# Calculated mean nearest-neighbour distance and estimated Vickers hardness of crystals of four elements

The table lists the mean nearest-neighbour distance and estimated Vickers hardness of 9 crystals of four elements, as calculated at the PET-OMAD-S level with UPET 0.3.1.

```
crystal      structure  mean nearest-neighbour distance (Å)  estimated Vickers hardness (GPa)
AlGa2In2Sb5        R3m                                 2.69                                 3
Al2InSb2As        P3m1                                 2.62                                 4
Al3Ga3Sb5P          Cm                                 2.55                                 4
Al2In2As3P        Pmm2                                 2.47                                 4
GaIn2AsP2           Cc                                 2.44                                 5
GaInBAs3          P3m1                                 2.30                                 5
Al3AsPN           Imm2                                 2.18                                 7
SiGeSnN4            Cc                                 1.80                                11
Al2GaB5N8           Pm                                 1.62                                26
```

The largest mean nearest-neighbour distance in the table is found for AlGa2In2Sb5 (2.69 Å), and the smallest for Al2GaB5N8 (1.62 Å). Crystals with a larger mean nearest-neighbour distance tend to have a lower estimated Vickers hardness.